This table covers 6 crystals of space group P4/nmm. It shows Fermi velocity and lattice parameter a. These were computed with r2SCAN, using VASP. The mean atomic mass is not a calculated result. It follows from the formula.

```
crystal  mean Fermi velocity (×10⁵ m/s)  a (Å)  mean atomic mass (u)
TiMo                              3.280   3.15                 71.91
TaCu                              3.314   3.23                122.25
TiTa                              3.397   3.30                114.41
TiGa                              2.667   2.84                 58.80
ScAg                              1.523   3.54                 76.41
RuW                               4.150   2.73                142.45
```

Crystals with a higher mean atomic mass mostly have a higher Fermi velocity as well. The tendency does not hold for TaCu and TiTa. The mean atomic mass is 122.25 u for TaCu and 114.41 u for TiTa. The Fermi velocity is 3.314 ×10⁵ m/s for TaCu and 3.397 ×10⁵ m/s for TiTa, so lower for TaCu. The Fermi velocity ranges from 1.523 ×10⁵ m/s for ScAg to 4.150 ×10⁵ m/s for RuW.